## Computed Poisson's ratio and volume per atom across crystals that contain aluminium

The calculations used SevenNet-l3i5 in SevenNet and cover 12 crystals that contain aluminium. For each, the table gives the Poisson's ratio and volume per atom.

```
crystal              Poisson's ratio  volume per atom (Å³)
AlFe3O6 (R3)                    0.21                  10.1
Al5GaN6 (P31m)                  0.26                  10.8
Sc2AlGaO6 (P-6m2)               0.30                  11.0
NbAlO4 (P2_12_12)               0.30                  10.6
CaAl2 (cubic Laves)             0.31                  21.5
Sc3AlN4 (Pm)                    0.32                  12.8
Al2GaInCu4O8 (C2/m)             0.33                  11.5
Al2RhRu (Pm)                    0.34                  13.5
Al5NiCu (Cm)                    0.35                  14.5
Al4Co2NiIr (Pmm2)               0.35                  12.4
ScAlGaInSe6 (R3)                0.37                  23.7
AlW2Mo2S8 (Imm2)                0.37                  18.1
```

A larger volume per atom generally goes with a higher Poisson's ratio, although not in every case. A departure from this pattern appears for CaAl2 and Al4Co2NiIr. The volume per atom is larger for CaAl2 (21.5 Å³) than for Al4Co2NiIr (12.4 Å³), yet the Poisson's ratio is lower for CaAl2 (0.31) than for Al4Co2NiIr (0.35). Averaged over the 4 crystals that contain oxygen, the Poisson's ratio is 0.28, against 0.33 for the rest.